Table of mean nearest-neighbour distance, band gap and formation energy for crystals that contain magnesium

The table lists the mean nearest-neighbour distance, band gap and formation energy of 17 crystals that contain magnesium, calculated with PBE in VASP 6.6.1. Unlike the other columns, the mean atomic mass comes from the formula alone.

| crystal | mean nearest-neighbour distance (Å) | band gap (eV) | mean atomic mass (u) | formation energy (eV/atom) |
|---|---|---|---|---|
| MgCoAu (Amm2) | 2.60 | 0.0 | 93.4 | -0.0428 |
| MgZn (CsCl type) | 2.86 | 0.0 | 44.8 | -0.0750 |
| SrMg2 (cubic Laves) | 3.40 | 0.0 | 45.4 | -0.1017 |
| LiMg2Ag3 (P-3m1) | 2.82 | 0.0 | 63.2 | -0.2466 |
| MgBeCd2Te4 (Cm) | 2.65 | 1.3 | 96.1 | -0.4898 |
| Ca2Mg4Bi3P (Cm) | 2.86 | 0.5 | 83.5 | -0.6173 |
| CaMgHN (C2) | 2.20 | 2.3 | 19.8 | -0.6699 |
| Li2Mg3As2Se (P4/mmm) | 2.68 | 0.0 | 39.5 | -0.7097 |
| MgZnIn4N4F4 (F-43m) | 2.08 | 0.0 | 48.6 | -0.7866 |
| MgCd3Se2S2 (Cmm2) | 2.55 | 1.2 | 72.9 | -0.7970 |
| Mg2Zn3S5 (R3m) | 2.38 | 2.3 | 40.5 | -1.0373 |
| Mg2Cu3O5 (C2/m) | 2.00 | 0.0 | 31.9 | -1.3481 |
| Mg3Zn5O8 (Pm) | 1.97 | 1.5 | 33.0 | -1.8800 |
| MgHgW2O8 (P2) | 1.91 | 2.4 | 60.0 | -1.9575 |
| Mg3In2SiO8 (Cm) | 1.92 | 2.2 | 32.8 | -2.2843 |
| Mg4SiGeO8 (P3m1) | 1.82 | 3.8 | 23.3 | -2.5364 |
| Ca3MgF8 (Cmmm) | 2.27 | 6.5 | 24.7 | -3.7665 |

SrMg2 has the largest mean nearest-neighbour distance, 3.40 Å, and Mg4SiGeO8 the smallest, 1.82 Å. The formation energy mostly rises with the mean nearest-neighbour distance: a larger mean nearest-neighbour distance tends to mean a higher formation energy. Exceptions exist. For Ca2Mg4Bi3P, the mean nearest-neighbour distance is 2.86 Å and the formation energy -0.6173 eV/atom, for MgCoAu they are 2.60 Å and -0.0428 eV/atom, so the mean nearest-neighbour distance of Ca2Mg4Bi3P is larger while its formation energy is lower.